# Comparison of band gaps across crystals that contain iodine

This page collects the band gaps of 9 crystals that contain iodine, as calculated with LDA in the unnamed code. No calculation is needed for the mean atomic mass, which is fixed by the chemical formula.

```json
[
  {"crystal": "CdI2", "structure": "P6_3mc", "mean atomic mass (u)": 122.07, "band gap (eV)": 2.0},
  {"crystal": "NaI", "structure": "zinc blende", "mean atomic mass (u)": 74.95, "band gap (eV)": 3.6},
  {"crystal": "MoI2", "structure": "Cmce", "mean atomic mass (u)": 116.58, "band gap (eV)": 1.7},
  {"crystal": "SnI4", "structure": "P-43m", "mean atomic mass (u)": 125.26, "band gap (eV)": 0.1},
  {"crystal": "KI", "structure": "zinc blende", "mean atomic mass (u)": 83.00, "band gap (eV)": 3.8},
  {"crystal": "PbI2", "structure": "P3m1", "mean atomic mass (u)": 153.67, "band gap (eV)": 1.9},
  {"crystal": "BaFI", "structure": "P4/nmm", "mean atomic mass (u)": 94.41, "band gap (eV)": 3.8},
  {"crystal": "Cs2HfI6", "structure": "Fm-3m", "mean atomic mass (u)": 133.97, "band gap (eV)": 2.0},
  {"crystal": "HgI2", "structure": "P4_2/nmc", "mean atomic mass (u)": 151.46, "band gap (eV)": 1.1}
]
```

There is a general tendency here: where the band gap is larger, the mean atomic mass is usually lower. This does not hold for PbI2 and SnI4. The band gap of PbI2 is larger (1.9 eV against 0.1 eV), but its mean atomic mass of 153.67 u is higher than the 125.26 u of SnI4.

As is usual with LDA, the calculated band gaps are likely to be smaller than the measured values.